# Calculated mean nearest-neighbour distance, formation energy and density of crystals of space group R3

This report covers 16 crystals of space group R3. Their mean nearest-neighbour distance, formation energy and density were obtained from LDA calculations carried out in CP2K and are given in the following table. The mean atomic mass listed in the table is not a result of the calculations but follows directly from the chemical formula.

\begin{tabular}{lrrrr}
\hline
crystal & mean nearest-neighbour distance (Å) & mean atomic mass (u) & formation energy (eV/atom) & density (g/cm³) \\
\hline
LaAsI6 & 2.890 & 121.9 & -1.238 & 5.11 \\
Si13Sn & 2.343 & 34.6 & 0.030 & 2.82 \\
Sc2SnPbO6 & 2.072 & 51.2 & -2.690 & 6.79 \\
AlBi3O6 & 2.046 & 75.0 & -1.645 & 8.99 \\
GaIn3O6 & 2.037 & 51.0 & -1.866 & 7.22 \\
ScFeBiSbO6 & 2.018 & 52.8 & -1.959 & 6.92 \\
ScAlSnPbO6 & 2.006 & 49.4 & -2.525 & 7.09 \\
ScAlBi2O6 & 2.003 & 58.6 & -2.433 & 8.11 \\
TiCd2SnO6 & 2.000 & 48.7 & -2.048 & 6.71 \\
ScGa2InO6 & 1.991 & 39.5 & -2.453 & 6.13 \\
ZrMn2PbO6 & 1.981 & 50.4 & -2.276 & 7.39 \\
AlGa2InO6 & 1.923 & 37.7 & -2.324 & 6.34 \\
Sc2AlGaO6 & 1.922 & 28.3 & -3.305 & 4.73 \\
AlGa3O6 & 1.896 & 33.2 & -2.440 & 5.97 \\
ScAl2GaO6 & 1.885 & 26.5 & -3.175 & 4.71 \\
Ag2BiPO6 & 1.871 & 55.2 & -1.050 & 7.55 \\
\hline
\end{tabular}

The values of density are bounded by those of AlBi3O6 and Si13Sn, at 8.99 g/cm³ and 2.82 g/cm³ respectively. The table shows a tendency for density and mean atomic mass to increase together, though not without exceptions. This does not hold for ScAlSnPbO6 and LaAsI6. The density is 7.09 g/cm³ for ScAlSnPbO6 and 5.11 g/cm³ for LaAsI6, while the mean atomic mass is 49.4 u and 121.9 u, so the mean atomic mass of ScAlSnPbO6 is lower. Since density is the mean atomic mass divided by the volume per atom, the larger volume per atom of LaAsI6 (39.619 Å³, against 11.563 Å³ for ScAlSnPbO6) more than offsets its heavier atoms and makes it the less dense crystal.